**Computed defect formation energy and gap between filled and empty levels for a set of point defects in crystals that contain oxygen**

This table gathers calculated values of the defect formation energy and gap between filled and empty levels for 13 point defects in crystals that contain oxygen. All of them come from r2SCAN calculations run in VASP 6.6.1.

```
crystal    crystal structure                                             defect  defect formation energy (eV)  gap between filled and empty levels (eV)
Na6BrClO2              Fm-3m                       Na vacancy, cell of 39 atoms                          2.98                                      0.02
ZrTi3O8                   P2          O vacancy (site 1 of 4), cell of 23 atoms                          6.09                                      0.58
SiGe3O8                 P2/m  Si-on-Ge antisite (site 2 of 2), cell of 48 atoms                         -3.07                                      3.19
SrTiO3      cubic perovskite                   O interstitial, cell of 41 atoms                          3.98                                      1.80
Li2SiO3               Cmc2_1                Li-on-Si antisite, cell of 48 atoms                         10.15                                      0.92
HfO2                I4_1/amd                   O interstitial, cell of 31 atoms                          6.73                                      4.82
LaScSi2O7                 C2                  La interstitial, cell of 34 atoms                          3.76                                      0.81
YScSi2O7                C2/m                  Si interstitial, cell of 45 atoms                          5.01                                      1.71
La2Ti2O7               Fd-3m                       La vacancy, cell of 43 atoms                         13.21                                      0.00
MgO                 wurtzite                  Cu interstitial, cell of 49 atoms                          5.60                                      0.00
ZrHfTi2O8                 Cm          O vacancy (site 2 of 8), cell of 35 atoms                          6.04                                      0.46
K2TaNbO6                  Cm          K vacancy (site 1 of 2), cell of 29 atoms                          4.97                                      0.00
SiO2                P4_2/mnm                   H interstitial, cell of 25 atoms                          6.71                                      0.00
```

The values for gap between filled and empty levels and defect formation energy appear unrelated in this table.

Each defect is neutral, and its energy is for atoms exchanged with the pure elements.